For 6 crystals that contain tellurium, the table reports band gaps as obtained from calculations with r2SCAN. These calculations were carried out in GPAW. Before these calculations, all structures had been relaxed with rVV10. The mean atomic mass requires no calculation beyond the formula of each crystal.

\begin{tabular}{lrrr}
\hline
crystal & structure & mean atomic mass (u) & band gap (eV) \\
\hline
CrTe2 & P-3m1 & 102.40 & 0.00 \\
GeSnTe2 & Pmn2\_1 & 111.63 & 0.32 \\
GeTe & rock salt & 100.11 & 0.41 \\
Re2TeS3 & P3m1 & 99.37 & 0.00 \\
Pb2TeSe & Pmc2\_1 & 155.24 & 0.69 \\
ScGe2SbTe5 & P3m1 & 105.55 & 0.42 \\
\hline
\end{tabular}

Where the band gap is larger, the mean atomic mass is usually higher as well. A counterexample is found in GeTe and CrTe2. With 0.41 eV against 0.00 eV, GeTe has the larger band gap. With 100.11 u against 102.40 u, its mean atomic mass is still lower than that of CrTe2.